**Results for films with (010) faces: surface energy and mean nearest-neighbour distance**

Using LAMMPS 22 Jul 2025 with rigid-ion Morse, we calculated the surface energy and mean nearest-neighbour distance of 12 films with (010) faces. The table summarizes the values.

```
crystal       crystal structure    film  surface energy (J/m²)  mean nearest-neighbour distance (Å)
Mg5ZnO6(010)               Cmmm   6.3 Å                  1.102                                2.105
SrCa3O4(010)               C2/m   3.4 Å                  1.245                                2.304
SiGeO4(010)              P2_1/c   6.5 Å                  1.857                                1.677
Li5AlO4(010)               Pmmn   6.4 Å                  1.022                                1.827
TiO2(010)                  Pbca   4.6 Å                  1.716                                1.757
ZrO2(010)                P2_1/c  13.1 Å                  3.878                                2.075
MgZnO2(010)                  Cm   4.9 Å                  1.276                                1.933
TiSnO4(010)                Cmmm  13.4 Å                  1.802                                1.948
SnSiO4(010)                Cmmm  12.8 Å                  1.937                                1.822
MgZn3O4(010)                 Cm   6.5 Å                  1.270                                1.929
Ca3MnO4(010)               C2/m   5.0 Å                  1.502                                2.271
ZrTiO4(010)            P2_12_12  10.3 Å                  1.930                                1.936
```

At the upper end of the surface energy values is ZrO2(010), with 3.878 J/m². At the lower end is Li5AlO4(010), with 1.022 J/m². Knowing the mean nearest-neighbour distance of a crystal in this table says little about its surface energy.